## Calculated phonon-limited resistivity at 300 K, density of states near the Fermi level and electron mean free path at 300 K for crystals with the fcc structure

We used the unnamed code with PBEsol to calculate the phonon-limited resistivity at 300 K, density of states near the Fermi level and electron mean free path at 300 K of 10 crystals with the fcc structure, and the table summarizes what came out.

```
crystal	resistivity from phonons at 300 K (μΩ cm)	DOS within 0.2 eV of the Fermi level (states/eV per atom)	electron mean free path at 300 K (nm)
Y	32.5	1.460	3.3
Na	3.4	0.461	41.1
K	5.2	0.763	42.8
Cu	1.7	0.298	40.5
Ag	1.6	0.263	52.5
Ba	49.1	1.634	4.8
Hf	28.0	1.425	2.4
Li	9.8	0.496	10.5
Rb	11.4	0.900	22.1
Rh	4.1	1.282	8.4
```

The phonon-limited resistivity at 300 K and the density of states near the Fermi level broadly rise together: a higher phonon-limited resistivity at 300 K usually comes with a higher density of states near the Fermi level. A counterexample is Li, whose phonon-limited resistivity at 300 K (9.8 μΩ cm) is higher than that of Rh (4.1 μΩ cm) but whose density of states near the Fermi level (0.496 states/eV per atom) is lower than the value for Rh (1.282 states/eV per atom). The highest density of states near the Fermi level in the table belongs to Ba, at 1.634 states/eV per atom, while Ag has the lowest, at 0.263 states/eV per atom.